### Table of mean nearest-neighbour distance, work function and surface energy for films with (100) faces

Listed below are 9 films with (100) faces with their mean nearest-neighbour distance, work function and surface energy, all calculated with PBE using the unnamed code.

```
crystal	crystal structure	film	mean nearest-neighbour distance (Å)	work function (eV)	surface energy (J/m²)
Ti4O5(100)	I4/m	6.6 Å	1.9808	2.3	1.2
Si2Ge3Sn6Pb(100)	C2	6.6 Å	2.7092	4.6	0.6
LuNi2Ge2(100)	I4/mmm	4.0 Å	2.3918	4.5	1.3
Ta2Nb4C3(100)	C2/m	8.1 Å	2.1486	3.7	3.5
CoNi2Si6(100)	Immm	7.6 Å	2.3281	4.9	1.4
WMoSi4(100)	Cmmm	4.6 Å	2.5328	4.3	2.2
Al5GaAs6(100)	C2/m	6.7 Å	2.5754	4.5	0.5
Ag3Sb(100)	Pmmn	4.9 Å	2.9611	4.3	0.5
Y2Sc2InN5(100)	C2/m	9.6 Å	2.1595	3.1	2.6
```

The mean nearest-neighbour distance tends to fall as the surface energy rises across the table. The tendency does not hold for WMoSi4(100) and Ti4O5(100). Although WMoSi4(100) has a higher surface energy, 2.2 J/m² against 1.2 J/m², its mean nearest-neighbour distance of 2.5328 Å is larger than the 1.9808 Å of Ti4O5(100).